Selected crystals that contain titanium: calculated minimum direct gaps

The 9 crystals that contain titanium below are listed with their minimum direct gaps, computed by LDA (VWN) in FLEUR. All calculations use structures previously relaxed with PBEsol. The mean atomic mass is fixed by the formula and does not depend on the calculations.

| crystal | minimum direct gap (eV) | mean atomic mass (u) |
|---|---|---|
| TiGe2SnO6 (P4mm) | 2.5 | 40.78 |
| BaTiO3 (Amm2) | 2.4 | 46.64 |
| PbTiO3 (R3m) | 2.3 | 60.61 |
| BaCaTi2O6 (P4mm) | 2.2 | 36.91 |
| SrTiO3 (cubic perovskite) | 2.1 | 36.70 |
| TiGeO3 (cubic perovskite) | 2.1 | 33.70 |
| NaLaTi2O6 (I-42m) | 2.0 | 35.36 |
| BaCaTi2O6 (Fm-3m) | 1.8 | 36.91 |
| Ba2TiPbO6 (Fm-3m) | 1.5 | 62.57 |

No crystal in the table exceeds TiGe2SnO6 in minimum direct gap (2.5 eV), and none falls below Ba2TiPbO6 (1.5 eV). Within this set, the minimum direct gap gives no useful indication of the mean atomic mass.